# Formation energy and c-axis product of resistivity and mean free path for a set of crystals that contain titanium

For 8 crystals that contain titanium I computed formation energy and c-axis product of resistivity and mean free path at the r2SCAN level in the unnamed code. The table gives the values.

| crystal | structure | formation energy (eV/atom) | c-axis product of resistivity and mean free path (×10⁻¹⁶ Ω m²) |
|---|---|---|---|
| ZrHfTiN3 | P3m1 | -1.90 | 9.212 |
| HfTi2C2N | I4mm | -1.34 | 12.457 |
| TiAlC2 | R-3m | -0.24 | 12.933 |
| TiMoC | I-4m2 | -0.47 | 15.503 |
| Ti2VCN2 | I4mm | -1.42 | 20.313 |
| Ti2AlRu | P3m1 | -0.27 | 24.599 |
| TiAlWMo | P4mm | -0.22 | 38.952 |
| TiCu | P3m1 | 0.11 | 44.656 |

In most cases I see a higher formation energy go along with a larger c-axis product of resistivity and mean free path. This does not hold for Ti2VCN2 and TiAlC2. Although Ti2VCN2 has the larger c-axis product of resistivity and mean free path (20.313 ×10⁻¹⁶ Ω m² against 12.933 ×10⁻¹⁶ Ω m²), its formation energy of -1.42 eV/atom is lower than that of TiAlC2, -0.24 eV/atom.

I separated the 3 crystals that contain nitrogen from the rest. Their mean formation energy is -1.55 eV/atom, that of the rest -0.22 eV/atom. The highest formation energy in the table belongs to TiCu (0.11 eV/atom), the lowest to ZrHfTiN3 (-1.90 eV/atom). Whether every crystal listed here can actually be made is not settled by calculations of this kind. Some are known only on paper.